## Calculated density and mean nearest-neighbour distance of crystals of space group C2/m

The table lists the density and mean nearest-neighbour distance of 14 crystals of space group C2/m, all calculated with r2SCAN in VASP.

<table>
<tr><th>crystal</th><th>density (g/cm³)</th><th>mean nearest-neighbour distance (Å)</th></tr>
<tr><td>KCO2</td><td>2.3</td><td>1.63</td></tr>
<tr><td>Sc4GeO8</td><td>4.0</td><td>1.97</td></tr>
<tr><td>MgZnGeO4</td><td>4.9</td><td>1.85</td></tr>
<tr><td>Si6GeSnO16</td><td>5.0</td><td>1.79</td></tr>
<tr><td>Na2Ag4S3</td><td>5.3</td><td>2.58</td></tr>
<tr><td>ZrTi5N6</td><td>5.7</td><td>2.11</td></tr>
<tr><td>Sc3Ga2InN6</td><td>5.9</td><td>2.18</td></tr>
<tr><td>Co2NiPtSi8</td><td>6.2</td><td>2.30</td></tr>
<tr><td>GaInCu2O4</td><td>6.3</td><td>1.90</td></tr>
<tr><td>GaBiTe3</td><td>7.1</td><td>2.87</td></tr>
<tr><td>In2Ni3Sn2</td><td>8.6</td><td>2.60</td></tr>
<tr><td>FeRuBi2O6</td><td>8.8</td><td>2.03</td></tr>
<tr><td>Zr5Hf2N7</td><td>9.1</td><td>2.26</td></tr>
<tr><td>Ta2I</td><td>12.6</td><td>2.73</td></tr>
</table>

Of all entries, GaBiTe3 shows the largest mean nearest-neighbour distance (2.87 Å), while KCO2 shows the smallest (1.63 Å). On the whole, the mean nearest-neighbour distance grows with the density: where the density is higher, the mean nearest-neighbour distance is mostly larger too. FeRuBi2O6 and Na2Ag4S3 run against this trend: FeRuBi2O6 has the higher density (8.8 g/cm³ against 5.3 g/cm³), yet its mean nearest-neighbour distance is smaller, 2.03 Å against 2.58 Å.